Listed below are 13 films that contain nitrogen together with their electron affinity and band gap, each obtained from an LDA calculation in Quantum ESPRESSO. Structural relaxation was carried out separately, with PBEsol, before the present calculations were run.

| crystal | crystal structure | film | electron affinity (eV) | band gap (eV) |
|---|---|---|---|---|
| Ca2HN(10-10) | P-3m1 | 12.0 Å | 1.588 | 0.7 |
| NaSi2N3(110) | Cmc2_1 | 9.5 Å | 1.660 | 3.1 |
| ScAlN2(110) | P4/mmm | 8.6 Å | 2.667 | 1.3 |
| ScN(110) | rock salt | 9.5 Å | 3.360 | 0.3 |
| Ga2PN(100) | Pmn2_1 | 7.0 Å | 3.978 | 1.8 |
| AlGa2N3(010) | Immm | 8.3 Å | 4.027 | 0.8 |
| AlBAsN(010) | Cm | 6.6 Å | 4.295 | 0.9 |
| BN(11-20) | wurtzite | 3.8 Å | 4.435 | 2.1 |
| Ge15Sb2N18(0001) | – | 8 Å, Sb at the surface | 4.646 | 0.7 |
| Si3N4(0001) | P6_3/m | 4.4 Å | 4.853 | 1.3 |
| GaInN2(010) | Pmc2_1 | 17.5 Å | 4.954 | 0.5 |
| NbNO(001) | P2_1/c | 5.1 Å | 5.509 | 1.6 |
| Ge3N4(0001) | P6_3/m | 4.6 Å | 5.954 | 0.5 |

At 5.954 eV, the electron affinity of Ge3N4(0001) exceeds that of every other entry, and at 1.588 eV, the electron affinity of Ca2HN(10-10) is below all the rest. The band gap and the electron affinity do not appear to be related in any consistent way here.